## Crystals of three elements: density and volume per atom

The table lists the density and volume per atom of 15 crystals of three elements, calculated with rev-vdW-DF2 in Quantum ESPRESSO. The column for mean atomic mass is derived from the formula, not from the calculations.

```
crystal    structure  mean atomic mass (u)  density (g/cm³)  volume per atom (Å³)
B2AsN           Pmm2                 27.64             3.35                  13.7
MgCuO2          P4mm                 29.96             3.83                  13.0
InB3N4          C2/m                 25.41             3.97                  10.6
Zr2SeS3        P-6m2                 59.60             4.29                  23.1
Zr3HfS8         C2/m                 59.05             4.39                  22.4
ZrSO            P3m1                 46.43             4.49                  17.2
Mo2Sn3S10       C2/m                 57.91             4.54                  21.2
ZrHfBr8           P2                 90.89             4.67                  32.3
Ge4Te3S           Pm                 88.17             5.54                  26.4
Ge2Sb2O5       P-3m1                 52.09             5.84                  14.8
GeSnTe2       Pmc2_1                111.63             6.12                  30.3
GePbC2         P-6m2                 75.96             6.92                  18.2
ZnPb2F6         Immm                 65.97             7.20                  15.2
GePb5C4          R3m                115.67             9.00                  21.3
WSeO           P-6m2                 92.94             9.87                  15.6
```

ZrHfBr8 shows the largest volume per atom, 32.3 Å³. At the other end, InB3N4 has the smallest volume per atom, 10.6 Å³. On the whole, the mean atomic mass and the volume per atom rise together, with a higher mean atomic mass mostly matching a larger volume per atom. A departure from this pattern appears for WSeO and Zr2SeS3. The mean atomic mass is higher for WSeO (92.94 u) than for Zr2SeS3 (59.60 u), yet the volume per atom is smaller for WSeO (15.6 Å³) than for Zr2SeS3 (23.1 Å³). A mean volume per atom of 15.2 Å³ is found for the 4 crystals that contain oxygen, while the other crystals average 21.3 Å³.